**Maximum zone-centre phonon frequency without LO shift and elastic constant C12 for a set of crystals of space group P-3m1 that contain silicon**

Listed are 13 crystals of space group P-3m1 that contain silicon and their maximum zone-centre phonon frequency without LO shift and elastic constant C12. The calculations used PET-OMAD-S and were carried out in UPET 0.3.1.

```
crystal,"max. phonon at Γ, no LO shift (cm⁻¹)",C12 (GPa)
Tl2PdSi2,452.8,35
Y3Si2Cl,304.1,36
SrAl2Si2,361.6,37
SrMg2Si2,268.1,37
Sc3Si2Cl,360.4,44
In2PdSi2,444.6,47
Si3Ge,485.5,55
Ga2PdSi2,428.7,58
Si3C,731.3,81
Ta3SiB2,657.1,131
Pd3Si2,292.0,135
Ta4V6SiGe,423.9,135
Ir3Si2,384.2,184
```

Sorted by maximum zone-centre phonon frequency without LO shift, the crystals show no orderly pattern in their elastic constants C12.